Calculations with PBE, carried out in VASP 6.6.1, provide the volume per atom and density of the 7 crystals that contain silver listed below. The mean atomic mass is included for reference. It is determined by the formula, not by the calculations.

| crystal | volume per atom (Å³) | density (g/cm³) | mean atomic mass (u) |
|---|---|---|---|
| Li2AgP (Cmcm) | 16.86 | 3.8 | 38 |
| AlCu3Ag (R3m) | 13.97 | 7.7 | 65 |
| CuAg3O2 (Ibam) | 15.10 | 7.7 | 70 |
| LiAg (CsCl type) | 15.99 | 6.0 | 57 |
| La2CuAgSb4 (P-4m2) | 26.11 | 7.4 | 117 |
| Ag6TeSCl2 (C2) | 24.64 | 5.9 | 88 |
| TmAg2B2C (I4/mmm) | 14.03 | 8.2 | 70 |

The density tends to decrease as the volume per atom increases. Crystals whose volume per atom is larger mostly show a lower density. One exception is La2CuAgSb4, compared with Li2AgP. Although the volume per atom of La2CuAgSb4 is larger (26.11 Å³ against 16.86 Å³), its density (7.4 g/cm³) is higher than that of Li2AgP (3.8 g/cm³). The atoms of La2CuAgSb4 are heavier on average than those of Li2AgP, at 117 u compared with 38 u. This is why La2CuAgSb4 is the denser of the two even though it has the larger volume per atom. The highest density in the table belongs to TmAg2B2C (8.2 g/cm³). The lowest belongs to Li2AgP (3.8 g/cm³). Volumes calculated with PBE tend to be slightly larger than measured ones, so the densities are slightly too low.